In the following table, 9 crystals that contain aluminium are compared by their effective electron mass and band gap, as calculated with mBJ in VASP. The calculations start from structures previously relaxed with PBEsol.

| crystal | electron mass (mₑ) | band gap (eV) |
|---|---|---|
| AlNO4 (P3_221) | 0.77 | 7.87 |
| BaZrAl2O6 (P4/mmm) | 0.82 | 2.49 |
| ScAlFe2O6 (R3) | 5.96 | 2.44 |
| Al2AsP (P3m1) | 0.35 | 2.37 |
| Al10Sb3As2P5 (Pm) | 0.32 | 1.33 |
| Al2SbAs (Cm) | 0.17 | 1.27 |
| AlGaIn2Te6 (P1) | 0.27 | 1.15 |
| Al2Ga2Bi2Se9 (Pbam) | 0.20 | 1.07 |
| AlGa2InSb4 (Cm) | 0.06 | 0.59 |

Crystals with a larger effective electron mass generally have a larger band gap as well. The tendency does not hold for ScAlFe2O6 and AlNO4: ScAlFe2O6 has the larger effective electron mass of the two, 5.96 mₑ against 0.77 mₑ, but its band gap, 2.44 eV, is smaller than that of AlNO4, 7.87 eV. Averaged over the 3 crystals that contain oxygen, the effective electron mass is 2.52 mₑ. The remaining crystals give a mean of 0.23 mₑ.